The table below lists elastic constant C13, Poisson's ratio and density for 8 crystals of space group P4/nmm, all calculated with MACE-MPA-0 in MACE.

```json
[
  {"crystal": "CaScSi", "C13 (GPa)": 33.30, "Poisson's ratio": 0.2362, "density (g/cm³)": 2.6},
  {"crystal": "NaLaSO", "C13 (GPa)": 36.83, "Poisson's ratio": 0.2856, "density (g/cm³)": 4.4},
  {"crystal": "SrTiN2", "C13 (GPa)": 60.52, "Poisson's ratio": 0.3389, "density (g/cm³)": 4.5},
  {"crystal": "FeAgAs", "C13 (GPa)": 81.72, "Poisson's ratio": 0.3797, "density (g/cm³)": 8.6},
  {"crystal": "WO3", "C13 (GPa)": 83.91, "Poisson's ratio": 0.2693, "density (g/cm³)": 6.7},
  {"crystal": "TiWSi4", "C13 (GPa)": 94.43, "Poisson's ratio": 0.2267, "density (g/cm³)": 7.0},
  {"crystal": "HfNiGe", "C13 (GPa)": 125.15, "Poisson's ratio": 0.2993, "density (g/cm³)": 10.9},
  {"crystal": "CrMoN", "C13 (GPa)": 170.03, "Poisson's ratio": 0.3508, "density (g/cm³)": 8.3}
]
```

Of all the crystals listed, HfNiGe has the highest density (10.9 g/cm³) and CaScSi the lowest (2.6 g/cm³). Sorting by density mostly sorts by elastic constant C13 as well: crystals with a higher density generally show a higher elastic constant C13. The trend breaks for FeAgAs and TiWSi4. With 8.6 g/cm³ against 7.0 g/cm³, the density of FeAgAs is higher, while its elastic constant C13 of 81.72 GPa is lower than the 94.43 GPa of TiWSi4.